Crystals that contain aluminium: Debye temperature, Poisson's ratio, maximum zone-centre phonon frequency without LO shift and minimum optical phonon frequency

Table 1 lists the Debye temperature, Poisson's ratio, maximum zone-centre phonon frequency without LO shift and minimum optical phonon frequency of 14 crystals that contain aluminium, calculated at the PET-OMat-S level with UPET.

| crystal | structure | elastic Debye temperature (K) | Poisson's ratio | max. phonon at Γ, no LO shift (cm⁻¹) | min. optical phonon at Γ (cm⁻¹) |
|---|---|---|---|---|---|
| ZrHfAlPt | F-43m | 89.2 | 0.478 | 236.49 | 83 |
| Zn3Al5Au4 | P-42m | 125.5 | 0.455 | 286.87 | 59 |
| CaLiAlAs2 | Pmmm | 235.3 | 0.344 | 377.32 | 66 |
| AlNiCu3 | R3m | 380.7 | 0.336 | 325.12 | 76 |
| AlCoNi | I4mm | 438.9 | 0.332 | 324.51 | 203 |
| Al6Pt6W | Cm | 288.0 | 0.326 | 408.41 | 65 |
| AlIn4Sb4As | Imm2 | 206.1 | 0.283 | 297.52 | 34 |
| AlGa2In2As5 | I-4m2 | 281.5 | 0.264 | 346.83 | 46 |
| Li2AlGaO4 | C2/m | 703.5 | 0.255 | 623.20 | 206 |
| Al4GaP5 | R3m | 511.6 | 0.251 | 466.43 | 65 |
| AlGa2As2N | Cm | 398.9 | 0.242 | 646.23 | 83 |
| YAl8Co4 | I4/mmm | 558.2 | 0.235 | 385.18 | 121 |
| Ti3TaAl8 | Imm2 | 519.1 | 0.229 | 351.62 | 97 |
| Al2GaBN4 | I-4 | 921.8 | 0.225 | 778.84 | 275 |

Crystals with a higher Debye temperature tend to have a higher minimum optical phonon frequency as well. For Al6Pt6W and ZrHfAlPt, the trend does not hold: the Debye temperature is 288.0 K for Al6Pt6W and 89.2 K for ZrHfAlPt, whereas the minimum optical phonon frequency is 65 cm⁻¹ and 83 cm⁻¹, respectively, so the minimum optical phonon frequency of Al6Pt6W is lower. Among the crystals listed, the highest minimum optical phonon frequency is found for Al2GaBN4, at 275 cm⁻¹, while AlIn4Sb4As has the lowest, at 34 cm⁻¹.